**Transverse speed of sound, density and mean nearest-neighbour distance of crystals of space group P-43m: calculated values**

Please find below the transverse speed of sound, density and mean nearest-neighbour distance of 10 crystals of space group P-43m, which I calculated with r2SCAN in the unnamed code.

| crystal | transverse speed of sound (km/s) | density (g/cm³) | mean nearest-neighbour distance (Å) |
|---|---|---|---|
| B4PN3 | 9.14 | 3.3 | 1.665 |
| Al4PN3 | 5.69 | 3.0 | 1.992 |
| ScAl3N4 | 5.18 | 3.3 | 1.933 |
| Ga4PN3 | 4.04 | 5.5 | 2.034 |
| Ge7Sn | 2.99 | 5.4 | 2.496 |
| Zr4NiPd3Sn4 | 2.85 | 8.1 | 2.693 |
| Ti4NiPt3Ge4 | 2.81 | 9.2 | 2.494 |
| In4PN3 | 2.69 | 6.2 | 2.239 |
| Sc4PdPt3Sb4 | 2.56 | 8.8 | 2.744 |
| Zn3CdO4 | 2.28 | 6.0 | 2.006 |

At 9.14 km/s, the transverse speed of sound of B4PN3 is the highest in the table. That of Zn3CdO4, at 2.28 km/s, is the lowest. Crystals with a higher transverse speed of sound tend, on the whole, to have a lower density. This does not hold for Ti4NiPt3Ge4 and Zn3CdO4. The transverse speed of sound of Ti4NiPt3Ge4 is higher, at 2.81 km/s against 2.28 km/s, but its density is higher, at 9.2 g/cm³ against 6.0 g/cm³. Averaged over the 5 crystals that contain nitrogen, the transverse speed of sound is 5.35 km/s. For the remaining crystals it is 2.70 km/s.